Table of effective electron mass, formation energy and band gap for crystals of space group Cm that contain sulfur

The table lists the effective electron mass, formation energy and band gap of 9 crystals of space group Cm that contain sulfur, calculated with r2SCAN in VASP 6.6.1. The mean atomic mass is taken from the formulas. It is not an output of the calculations.

| crystal | electron mass (mₑ) | mean atomic mass (u) | formation energy (eV/atom) | band gap (eV) |
|---|---|---|---|---|
| Sn2Pb4Te4SeS | 0.2 | 140.6 | −0.4523 | 0.662 |
| Zn7Hg2Te6S3 | 0.1 | 95.6 | −0.5220 | 0.365 |
| Cd3Te2S | 0.1 | 104.1 | −0.6052 | 0.709 |
| Ga2Se2S | 0.2 | 65.9 | −0.7256 | 1.036 |
| Zn4Cd2TeSe2S3 | 0.1 | 72.3 | −0.7627 | 0.853 |
| Cd3SeS2 | 0.1 | 80.1 | −0.7776 | 1.344 |
| ZnCd4SeS4 | 0.1 | 72.2 | −0.8068 | 1.418 |
| MgCd5SeS5 | 0.2 | 68.8 | −0.9249 | 1.742 |
| Al3GaS6 | 0.5 | 34.3 | −1.1170 | 2.123 |

Crystals with a larger band gap tend to have a lower formation energy. Compared with Zn7Hg2Te6S3, Sn2Pb4Te4SeS has a larger band gap (0.662 eV versus 0.365 eV) and yet a higher formation energy (−0.4523 eV/atom versus −0.5220 eV/atom). Zn7Hg2Te6S3 sits at the bottom of the band gap range with 0.365 eV, and Al3GaS6 at the top with 2.123 eV. Grouping the crystals by whether they contain tellurium gives a mean band gap of 0.647 eV for the 4 that do and 1.533 eV for the others.